## Table of net spin moment per atom and mean nearest-neighbour distance for crystals that contain oxygen

I computed the net spin moment per atom and mean nearest-neighbour distance of 9 crystals that contain oxygen at the PBEsol level with the unnamed code, and the table below summarizes the values. The mean atomic mass in the table is not a result of the calculations but follows directly from the chemical formula.

| crystal | structure | net moment per atom (μB) | mean atomic mass (u) | mean nearest-neighbour distance (Å) |
|---|---|---|---|---|
| Gd2O3 | R-3c | 2.8 | 72.5 | 2.26 |
| Mn2As2O7 | C2/m | 0.9 | 33.8 | 1.77 |
| VMn2PO7 | Cm | 0.9 | 27.6 | 1.69 |
| Nd2AlFeO6 | Fm-3m | 0.7 | 46.7 | 2.01 |
| CoH4Cl2O2 | C2/m | 0.3 | 18.4 | 1.35 |
| La2MnCdO6 | R3 | 0.3 | 54.1 | 2.03 |
| MnAg6O4 | P6_3mc | 0.2 | 69.7 | 2.02 |
| VPb2SbO6 | P4/mmm | 0.2 | 68.3 | 2.13 |
| Sr4CoSbO8 | C2/m | 0.1 | 47.1 | 2.09 |

The mean nearest-neighbour distance and the mean atomic mass mostly rise together in this table: a larger mean nearest-neighbour distance usually goes with a higher mean atomic mass. For Sr4CoSbO8 and MnAg6O4, the trend is reversed: Sr4CoSbO8 has the larger mean nearest-neighbour distance of the two (2.09 Å and 2.02 Å), but the mean atomic mass of Sr4CoSbO8 (47.1 u) is lower than that of MnAg6O4 (69.7 u). The mean nearest-neighbour distance ranges from 1.35 Å for CoH4Cl2O2 to 2.26 Å for Gd2O3.